For 11 crystals of two elements I give here the formation energy, density and volume per atom. The values come from my own calculations with PET-OMat-S, run in UPET. I did not calculate the mean atomic mass: it follows from the formula alone.

```
crystal	formation energy (eV/atom)	density (g/cm³)	mean atomic mass (u)	volume per atom (Å³)
Re3W (P4/mmm)	0.22	20.003	186	15.41
TiMo4 (I4/m)	-0.12	9.099	86	15.76
NbNi3 (Pmmn)	-0.29	9.034	67	12.36
Fe4Pt (I4/mmm)	-0.06	10.977	84	12.66
Zr3Si2 (P4/mbm)	-0.89	5.846	66	18.74
NbB2 (R-3m)	-0.57	6.352	38	9.98
FeN (zinc blende)	-0.21	6.150	35	9.43
CoSi (P6_3/mmc)	0.07	4.852	44	14.89
FeCo (C2/m)	-0.01	8.368	57	11.39
In2Cu (antifluorite)	-0.02	7.534	98	21.54
LiC6 (P6/mmm)	-0.15	2.164	11	8.66
```

A larger volume per atom mostly goes with a higher mean atomic mass in this table. The mean atomic mass of Zr3Si2 is lower than that of Re3W (66 u against 186 u), even though Zr3Si2 has the larger volume per atom (18.74 Å³ against 15.41 Å³). Likewise, CoSi runs against the tendency when set beside NbNi3: its volume per atom is larger (14.89 Å³ against 12.36 Å³), while its mean atomic mass is lower (44 u against 67 u). I compared the 3 crystals that contain iron with the remainder. Their mean volume per atom is 11.16 Å³, that of the others 14.67 Å³. The largest volume per atom in the table belongs to In2Cu (21.54 Å³), the smallest to LiC6 (8.66 Å³).